Computed longitudinal speed of sound and elastic constant C13 for crystals that contain mercury

Calculations with PET-OMAD-S, run in UPET, provide the longitudinal speed of sound and elastic constant C13 of the 11 crystals that contain mercury below.

| crystal | longitudinal speed of sound (km/s) | C13 (GPa) |
|---|---|---|
| CuAgHgSiSe4 (I-4) | 3.72 | 52.0 |
| MgZn4Hg3S8 (R3m) | 4.19 | 45.6 |
| MgZn3HgS5 (R3m) | 4.64 | 44.2 |
| Cd5HgSeS5 (P3m1) | 3.80 | 43.0 |
| Zn3HgSe2S2 (P3m1) | 4.09 | 41.7 |
| Cd2HgTeS2 (P3m1) | 3.36 | 37.2 |
| MgHgSe2 (R3m) | 3.33 | 34.2 |
| CdHgTeSe (P3m1) | 3.00 | 31.1 |
| Al2HgTe4 (P-42m) | 2.99 | 21.3 |
| HfHg2Se4 (I-4) | 2.25 | 18.5 |
| K2HgSnTe4 (I-42m) | 2.31 | 6.2 |

In most pairs of crystals, the one with the higher longitudinal speed of sound also has the higher elastic constant C13. One exception involves MgZn3HgS5 and CuAgHgSiSe4. The longitudinal speed of sound of MgZn3HgS5 (4.64 km/s) exceeds that of CuAgHgSiSe4 (3.72 km/s), while its elastic constant C13 (44.2 GPa) is lower than that of CuAgHgSiSe4 (52.0 GPa). The longitudinal speed of sound ranges from 2.25 km/s for HfHg2Se4 to 4.64 km/s for MgZn3HgS5. Among the crystals that contain zinc, 3 in number, the longitudinal speed of sound averages 4.31 km/s. Among the rest it averages 3.10 km/s.

These calculations say nothing about whether every crystal listed here can be made, and some are known only on paper.